The table lists the volume per atom, band gap and density of 12 crystals of four elements, calculated with r2SCAN in the unnamed code.

<table>
<tr><th>crystal</th><th>volume per atom (Å³)</th><th>band gap (eV)</th><th>density (g/cm³)</th></tr>
<tr><td>ZrTa2CrW2 (C2/m)</td><td>17.2</td><td>0.0</td><td>14.02</td></tr>
<tr><td>CdCo6Hg2Si3 (Cmmm)</td><td>12.5</td><td>0.0</td><td>10.50</td></tr>
<tr><td>LaLuIn2O6 (I-42m)</td><td>13.4</td><td>2.9</td><td>7.92</td></tr>
<tr><td>ZnCdSnO4 (Pmc2_1)</td><td>11.9</td><td>1.4</td><td>7.19</td></tr>
<tr><td>ZnAu2SnTe4 (I-42m)</td><td>31.6</td><td>0.0</td><td>7.15</td></tr>
<tr><td>La2YAlO6 (P4/mmm)</td><td>13.4</td><td>2.3</td><td>6.06</td></tr>
<tr><td>Ti2WMoO8 (Cm)</td><td>12.2</td><td>0.5</td><td>5.71</td></tr>
<tr><td>Cu4BiSb3S8 (Pm)</td><td>21.2</td><td>0.9</td><td>5.31</td></tr>
<tr><td>AlGa4Sb3As2 (Cm)</td><td>26.3</td><td>0.7</td><td>5.17</td></tr>
<tr><td>Ca2ZrSnO6 (I4/m)</td><td>12.9</td><td>4.9</td><td>4.98</td></tr>
<tr><td>BaCaZnN2 (Cmcm)</td><td>19.5</td><td>1.1</td><td>4.62</td></tr>
<tr><td>V2GeO4F2 (Pnma)</td><td>11.3</td><td>0.0</td><td>4.52</td></tr>
</table>

Of the crystals in the table, ZrTa2CrW2 has the highest density, at 14.02 g/cm³, and V2GeO4F2 has the lowest density, at 4.52 g/cm³. No consistent trend links the band gap to the density across these crystals.